Calculated elastic constant C11, mean nearest-neighbour distance and maximum zone-centre phonon frequency without LO shift for crystals of space group P4mm

Here are 12 crystals of space group P4mm. For each one we give the elastic constant C11, mean nearest-neighbour distance and maximum zone-centre phonon frequency without LO shift, calculated with MACE-MPA-0 in MACE 0.3.16.

| crystal | C11 (GPa) | mean nearest-neighbour distance (Å) | max. phonon at Γ, no LO shift (cm⁻¹) |
|---|---|---|---|
| MnPdPt2 | 279.62 | 2.73 | 240 |
| LuFeBC | 181.14 | 1.86 | 1053 |
| NbAlCoCu | 218.10 | 2.52 | 298 |
| TiCdNiCu | 142.26 | 2.61 | 232 |
| Ti3CoRuMo | 304.38 | 2.65 | 293 |
| TiTaNbRu9 | 334.42 | 2.74 | 197 |
| CoCu2Pt | 282.34 | 2.57 | 227 |
| KTi2PC | 87.19 | 2.30 | 411 |
| MnNi3Pt3Ru | 325.07 | 2.60 | 233 |
| SrNbRu2Si2 | 191.26 | 2.59 | 325 |
| TiCo3Ru3Mo | 318.19 | 2.57 | 220 |
| CoPdRu2Si8 | 180.21 | 2.40 | 366 |

Of all crystals here, TiTaNbRu9 has the highest elastic constant C11: 334.42 GPa. KTi2PC has the lowest elastic constant C11: 87.19 GPa. Compare the elastic constant C11 with the maximum zone-centre phonon frequency without LO shift. On the whole, a higher elastic constant C11 comes with a lower maximum zone-centre phonon frequency without LO shift. Compare NbAlCoCu with TiCdNiCu. The elastic constant C11 is 218.10 GPa for NbAlCoCu and 142.26 GPa for TiCdNiCu. By the tendency, you would expect the opposite of what we find: the maximum zone-centre phonon frequency without LO shift of NbAlCoCu is higher, 298 cm⁻¹ against 232 cm⁻¹.